Calculated band gap, elastic constant C44 and elastic constant C13 for crystals that contain selenium

Below are the band gap, elastic constant C44 and elastic constant C13 of 8 crystals that contain selenium. All values were calculated with r2SCAN using VASP.

| crystal | structure | band gap (eV) | C44 (GPa) | C13 (GPa) |
|---|---|---|---|---|
| ZrSe | WC type | 0.00 | 122 | 91 |
| ZrSeO | P4/nmm | 1.01 | 94 | 104 |
| Mg2AlCuSe4 | I-42m | 1.96 | 30 | 50 |
| TaSe4 | P4/mcc | 0.00 | 29 | 13 |
| Mg2InAgSe4 | I-42m | 1.69 | 23 | 44 |
| MgCd3Se2S2 | R3m | 1.36 | 14 | 39 |
| Hg6Se5S | R3 | 0.00 | 11 | 36 |
| Sc2AgAsSe2 | I-4m2 | 1.28 | 10 | 49 |

Of the crystals in the table, 3 contain magnesium. Their mean band gap is 1.67 eV, while the remaining ones average 0.46 eV. No clear relation between elastic constant C13 and band gap can be seen in this table.